Listed are 9 films that contain platinum with their maximum atomic spin moment, work function and density of states near the Fermi level, as calculated with AM05 in SIESTA. Before the calculations, each structure was relaxed with PBEsol.

```
crystal             crystal structure                    film  max. spin moment of an atom (μB)  work function (eV)  DOS within 0.2 eV of the Fermi level (states/eV per atom)
Fe2Ni3Pt3(111)                      –  8 Å, Pt at the surface                               3.0               5.346                                                        0.8
CoPt(001)                        Pmma                  18.2 Å                               1.9               5.272                                                        1.2
MnCo2Ni2Pt2W(110)                   –   8 Å, W at the surface                               2.5               4.941                                                        1.2
MnCo2Ni2CuPt2(110)                  –  8 Å, Cu at the surface                               3.1               4.896                                                        1.2
MnFeCo2Ni2Pt2(110)                  –  8 Å, Fe at the surface                               3.1               4.853                                                        1.1
FePt(110)                      P4/mmm                   9.5 Å                               3.2               4.724                                                        0.9
MnCoNiPt(110)                       –  8 Å, Mn at the surface                               3.7               4.700                                                        1.2
NiPt(11-20)                   WC type                   6.7 Å                               0.8               4.584                                                        1.7
VPt4Si2Ge(001)                      –   7 Å, V at the surface                               2.3               4.353                                                        0.6
```

MnCoNiPt(110) has the largest maximum atomic spin moment in the table, 3.7 μB. The smallest maximum atomic spin moment, 0.8 μB, belongs to NiPt(11-20). The density of states near the Fermi level varies without clear regard to the maximum atomic spin moment. Separating the 4 crystals that contain manganese gives a mean maximum atomic spin moment of 3.1 μB for them and 2.2 μB for the rest.